## Birefringence, minimum direct gap and electronic permittivity of crystals that contain hydrogen

Table below has 6 crystals that contain hydrogen. Columns: birefringence, minimum direct gap and electronic permittivity. All values calculated with LDA in Quantum ESPRESSO. Note on geometry. Relaxed earlier with PBE+D3(BJ), a different method.

| crystal | structure | birefringence, extraordinary less ordinary index | minimum direct gap (eV) | electronic relative permittivity |
|---|---|---|---|---|
| CdH2O2 | P-3m1 | -0.23 | 1.847 | 3.7 |
| CaH2O2 | P-3m1 | -0.07 | 4.052 | 2.8 |
| LiHO | P4/nmm | -0.05 | 4.142 | 2.4 |
| SrHCl | P4/nmm | 0.00 | 3.734 | 3.7 |
| SrHBr | P4/nmm | 0.01 | 3.445 | 4.1 |
| SrHI | P4/nmm | 0.03 | 2.977 | 4.7 |

LiHO has the largest minimum direct gap in the table, 4.142 eV. CdH2O2 has the smallest, 1.847 eV. Trend: larger minimum direct gap, lower electronic permittivity. It holds for most rows, not all. SrHBr and CdH2O2 go against this. Minimum direct gap: 3.445 eV for SrHBr, 1.847 eV for CdH2O2. Electronic permittivity: 4.1 for SrHBr, 3.7 for CdH2O2. So SrHBr has the larger minimum direct gap but the higher electronic permittivity. Series with one element swapped down its group: SrHCl 3.734 eV, SrHBr 3.445 eV, SrHI 2.977 eV. Each step lowers minimum direct gap.